### Crystals of space group Fm-3m that contain chlorine: band gap and lattice parameter a

Below are 8 crystals of space group Fm-3m that contain chlorine. Their band gap and lattice parameter a were calculated with PBEsol. The program was GPAW. The mean atomic mass comes from the formula alone. No calculation was needed for it. The band gaps here come from PBEsol. Such band gaps are usually smaller than measured ones.

```
crystal     band gap (eV)  mean atomic mass (u)    a (Å)
Li6ZnCl8            4.414                  26.0  10.1731
Cs2AlInCl6          2.580                  62.0  10.5867
Cs2AgBiCl6          1.550                  79.5  10.6660
K2CuBiCl6           0.844                  56.3  10.2566
K2CuSbCl6           0.533                  47.6  10.1387
K2CuAsCl6           0.398                  42.9   9.8483
Cs2WCl6             0.000                  73.6  10.1026
Cs2IrCl6            0.000                  74.5  10.1114
```

The band gap rises steadily in the series K2CuAsCl6 0.398 eV, K2CuSbCl6 0.533 eV, K2CuBiCl6 0.844 eV. Here one element is replaced by heavier members of its group. The lattice parameter a and the band gap tend to rise together. There may be exceptions. An exception is Cs2AgBiCl6. Its lattice parameter a of 10.6660 Å is larger than the 10.1731 Å of Li6ZnCl8. Its band gap of 1.550 eV is smaller than the 4.414 eV of Li6ZnCl8.